## Crystals with the bcc structure, Drude plasma energy, product of resistivity and mean free path and density of states near the Fermi level

I ran WC calculations in Elk 10.4.9 on 7 crystals with the bcc structure to get their Drude plasma energy, product of resistivity and mean free path and density of states near the Fermi level. The table gives the results. Before these calculations I relaxed the structures with PBEsol.

| crystal | Drude plasma energy (eV) | resistivity × mean free path (×10⁻¹⁶ Ω m²) | DOS within 0.2 eV of the Fermi level (states/eV per atom) |
|---|---|---|---|
| K | 4.23 | 21.8 | 0.75 |
| Li | 6.73 | 9.4 | 0.48 |
| W | 7.82 | 7.8 | 0.47 |
| Mo | 8.84 | 5.9 | 0.61 |
| Ta | 9.10 | 4.1 | 1.31 |
| Nb | 9.41 | 3.8 | 1.48 |
| V | 8.45 | 3.4 | 1.73 |

The highest Drude plasma energy here belongs to Nb, at 9.41 eV. At the other end is K, with 4.23 eV. Where the Drude plasma energy is higher, the product of resistivity and mean free path tends to be smaller, with some exceptions. An exception I find is Ta, whose Drude plasma energy (9.10 eV) is higher than that of V (8.45 eV) while its product of resistivity and mean free path (4.1 ×10⁻¹⁶ Ω m²) is larger than that of V (3.4 ×10⁻¹⁶ Ω m²).